# Fermi velocity and volume per atom across crystals that contain silver

For 16 crystals that contain silver we have calculated the Fermi velocity and volume per atom with r2SCAN, using GPAW 26.7.0, and the results are collected in the following table.

```
crystal            mean Fermi velocity (×10⁵ m/s)  volume per atom (Å³)
Cu3Ag (C2/m)                               10.701                13.108
AlCu2Ag (F-43m)                            12.920                13.730
CoCuAgIr (P3m1)                             5.056                13.744
AgRu (CsCl type)                            3.619                15.335
AgW (CsCl type)                             3.882                16.351
InAgRe2 (P4/mmm)                            4.208                16.577
Ag2Mo (Immm)                                4.073                16.650
Li2InAg (Heusler)                          11.535                16.902
TiAg (WC type)                              2.671                16.983
NbAg (P4/nmm)                               4.230                17.752
CuAgPdBi (F-43m)                            8.168                18.061
CdAg2Au (Heusler)                          13.989                18.063
InAg (C2/m)                                12.686                20.882
InAg2Sn (Cmmm)                             11.969                21.062
LaAg2 (P6/mmm)                              4.560                24.772
AgTe2Se (I4/mmm)                            8.128                25.755
```

- For these crystals, knowing the volume per atom tells us little about the Fermi velocity, since the two are not clearly related here.
- The volume per atom is largest for AgTe2Se, where it reaches 25.755 Å³, and smallest for Cu3Ag, where it comes to 13.108 Å³.
- Averaging over the 4 crystals that contain copper, we obtain a volume per atom of 14.661 Å³, whereas the rest of the table gives 18.924 Å³.
- The crystals Li2InAg and TiAg have nearly the same volume per atom, 16.902 Å³ and 16.983 Å³, yet their Fermi velocity differs clearly, at 11.535 ×10⁵ m/s for Li2InAg and 2.671 ×10⁵ m/s for TiAg.